# Calculated elastic constant C12, minimum direct gap, shear modulus and elastic constant C13 for crystals that contain zinc

The elastic constant C12, minimum direct gap, shear modulus and elastic constant C13 given here for 9 crystals that contain zinc are results of LDA calculations carried out with CP2K 2026.2.

<table>
<tr><th>crystal</th><th>C12 (GPa)</th><th>minimum direct gap (eV)</th><th>shear modulus (GPa)</th><th>C13 (GPa)</th></tr>
<tr><td>ZnS (wurtzite)</td><td>65.9</td><td>2.1</td><td>37</td><td>51.7</td></tr>
<tr><td>Zn2SeS (P-4m2)</td><td>38.4</td><td>1.5</td><td>34</td><td>64.5</td></tr>
<tr><td>Zn3CdO4 (P-4m2)</td><td>94.2</td><td>0.2</td><td>31</td><td>136.4</td></tr>
<tr><td>Zn2TeS (R3m)</td><td>43.5</td><td>0.2</td><td>30</td><td>39.5</td></tr>
<tr><td>Zn4TeSe3 (P3m1)</td><td>49.3</td><td>0.5</td><td>29</td><td>38.0</td></tr>
<tr><td>ZnAl2Te4 (P-42m)</td><td>36.3</td><td>1.4</td><td>24</td><td>30.2</td></tr>
<tr><td>ZnCdSeS (R3m)</td><td>49.9</td><td>1.0</td><td>24</td><td>45.9</td></tr>
<tr><td>MgZnSe2 (P3m1)</td><td>45.8</td><td>1.5</td><td>21</td><td>38.0</td></tr>
<tr><td>ZnCd2Te3 (P3m1)</td><td>34.6</td><td>0.7</td><td>18</td><td>32.1</td></tr>
</table>

Crystals with a higher shear modulus tend to have a higher elastic constant C13 as well. ZnS does not follow this tendency. Compared with Zn3CdO4, it has the higher shear modulus (37 GPa against 31 GPa), but the lower elastic constant C13 (51.7 GPa against 136.4 GPa). The elastic constant C13 ranges from 30.2 GPa for ZnAl2Te4 to 136.4 GPa for Zn3CdO4. Averaged over the 4 crystals that contain tellurium, the elastic constant C13 is 35.0 GPa. Over the other crystals it is 67.3 GPa.